For 10 crystals that contain nickel, the formation energy and volume per atom below were calculated with PBE in VASP 6.6.1. The mean atomic mass is not a calculated result. It follows from the formula.

```
crystal,mean atomic mass (u),formation energy (eV/atom),volume per atom (Å³)
Tm8Tl3Ni (P6_3mc),168.61,-0.308,26.4
Dy4Ni3Bi8 (P-4m2),166.53,-0.477,25.7
Tm2YNi (Pnma),121.36,-0.269,25.1
Tm5In11Ni6 (Cmmm),111.81,-0.382,20.4
HoGaNi (Pnma),97.78,-0.650,17.8
Hf6Ni16GeSn6 (Fm-3m),96.38,-0.384,15.0
NiCu2Sn (Ama2),76.12,-0.054,14.0
CaNi4Si (P6/mmm),50.49,-0.377,13.9
Ho4Ni13C4 (Cmmm),70.04,-0.355,12.8
InNiO3 (P6_3/mmc),44.30,-1.133,11.4
```

Sorting by mean atomic mass does not sort the crystals by formation energy in any clear way. The highest formation energy belongs to NiCu2Sn, at -0.054 eV/atom, and the lowest formation energy to InNiO3, at -1.133 eV/atom.